The lattice parameter a, elastic constant C11 and shear modulus of selected crystals of space group P-42m, as calculated

The table below collects the lattice parameter a, elastic constant C11 and shear modulus for 6 crystals of space group P-42m. Every value comes from a Stillinger-Weber calculation carried out in LAMMPS 22 Jul 2025. Not every crystal here is known to be makeable, since calculations of this kind do not settle that question, and some exist only on paper.

| crystal | a (Å) | C11 (GPa) | shear modulus (GPa) |
|---|---|---|---|
| Hg4Te2SeS | 6.20 | 65.0 | 16.6 |
| Hg4TeSe2S | 6.13 | 70.7 | 18.4 |
| Cd4Te2SeS | 6.18 | 74.8 | 25.4 |
| Cd4TeSe2S | 6.11 | 84.0 | 29.4 |
| Zn4TeSe2S | 5.73 | 108.3 | 33.2 |
| Zn2CdHgS4 | 5.65 | 110.4 | 27.6 |

A higher elastic constant C11 mostly goes together with a higher shear modulus in this set, with some exceptions. An example that runs the other way is Zn2CdHgS4, whose elastic constant C11 of 110.4 GPa is higher than the 84.0 GPa of Cd4TeSe2S, while its shear modulus, 27.6 GPa, is lower than the 29.4 GPa found for Cd4TeSe2S.